The table lists the band gap, effective electron mass and mean nearest-neighbour distance of 9 crystals that contain zinc, calculated with PBEsol in Quantum ESPRESSO.

```
crystal     structure  band gap (eV)  electron mass (mₑ)  mean nearest-neighbour distance (Å)
CaZnCdSe3        P3m1           0.90               0.112                               2.5639
Zn3CdHgSe5       Imm2           0.40               0.045                               2.4872
ScZn2Se3F       P-6m2           0.93               0.404                               2.4819
ZnAlAsS           R3m           1.16               0.161                               2.3546
ZnAlPS            R3m           1.97               0.202                               2.3138
MgZnCd2O4        Amm2           0.35               0.099                               2.0320
CaZn2O3          P3m1           1.21               0.231                               1.9963
VZn3N3       P6_3/mmc           0.46               0.144                               1.8772
Cs2ZnS2O6        R-3m           3.87               0.524                               1.8751
```

The extremes of the band gap were 3.87 eV for Cs2ZnS2O6 and 0.35 eV for MgZnCd2O4. Across the table, the band gap and the effective electron mass mostly increased together. The comparison of ZnAlPS with ScZn2Se3F ran counter to this: a band gap of 1.97 eV against 0.93 eV came with an effective electron mass of 0.202 mₑ against 0.404 mₑ, so the effective electron mass of ZnAlPS was smaller.